**Table of lattice parameter b, band gap and lattice parameter a: crystals of space group Pna2_1**

We calculated the lattice parameter b, band gap and lattice parameter a of 7 crystals of space group Pna2_1 with vdW-DF-cx, using SIESTA. The results are collected in the table.

```
crystal   b (Å)  band gap (eV)   a (Å)
ZnGeN2   6.4661           1.79  5.4838
ZnSiN2   6.2824           3.53  5.2563
MgSiAs2  8.3991           1.54  6.8936
MgSiP2   8.1183           1.81  6.5969
MgGeP2   8.1919           1.33  6.8154
MgGeAs2  8.4834           0.61  7.1093
MgGeN2   6.6990           2.55  5.5514
```

The largest band gap in the table belongs to ZnSiN2, at 3.53 eV. The smallest belongs to MgGeAs2, at 0.61 eV. Crystals with a larger lattice parameter a mostly have a smaller band gap. The tendency does not hold for MgSiAs2 and MgGeP2. With 6.8936 Å against 6.8154 Å, MgSiAs2 has the larger lattice parameter a, but with 1.54 eV against 1.33 eV, its band gap is larger. Going down a group in the series MgGeN2 2.55 eV, MgGeP2 1.33 eV, MgGeAs2 0.61 eV, the band gap decreases at every step.